Calculations with PBEsol in Quantum ESPRESSO provided the mean nearest-neighbour distance, density of states near the Fermi level and work function of the 14 films that contain lanthanum collected in the following table.

| crystal | crystal structure | film | mean nearest-neighbour distance (Å) | DOS within 0.2 eV of the Fermi level (states/eV per atom) | work function (eV) |
|---|---|---|---|---|---|
| LaRh2B2C(100) | I4/mmm | 7.7 Å | 1.899 | 0.4 | 4.024 |
| LaYS2(001) | – | 11 Å, La at the surface | 2.738 | 0.5 | 2.108 |
| La5Al3In2Ge5(110) | – | 8 Å, In at the surface | 2.701 | 0.5 | 3.695 |
| LaTe(001) | rock salt | 6.4 Å | 3.187 | 0.5 | 3.174 |
| LaBC(100) | I4mm | 6.0 Å | 1.776 | 0.6 | 3.518 |
| LaSe(110) | rock salt | 10.6 Å | 2.953 | 0.7 | 2.481 |
| LaZnNi(10-10) | P-62m | 18.5 Å | 2.677 | 0.7 | 2.767 |
| LaAu2(10-11) | P6/mmm | 10.8 Å | 2.848 | 0.8 | 3.276 |
| LaIn3(111) | Cu3Au type | 8.1 Å | 3.202 | 0.9 | 3.576 |
| La3YSi4(001) | – | 12 Å, Y at the surface | 2.754 | 0.9 | 3.654 |
| LaSn2(100) | Cmmm | 6.8 Å | 3.217 | 0.9 | 3.731 |
| La2MgCd(110) | – | 11 Å, Mg at the surface | 3.284 | 1.1 | 2.966 |
| LaY(0001) | – | 12 Å, Y at the surface | 3.425 | 1.9 | 3.428 |
| Ca3La2(110) | – | 10 Å, La at the surface | 3.750 | 2.3 | 2.748 |

In general, the mean nearest-neighbour distance tends to be larger where the density of states near the Fermi level is higher. One deviation concerns LaZnNi(10-10) and LaTe(001). The density of states near the Fermi level is higher for LaZnNi(10-10), at 0.7 states/eV per atom against 0.5 states/eV per atom, but the mean nearest-neighbour distance of LaZnNi(10-10), 2.677 Å, is smaller than that of LaTe(001), 3.187 Å. The mean nearest-neighbour distance ranges from 1.776 Å for LaBC(100) to 3.750 Å for Ca3La2(110).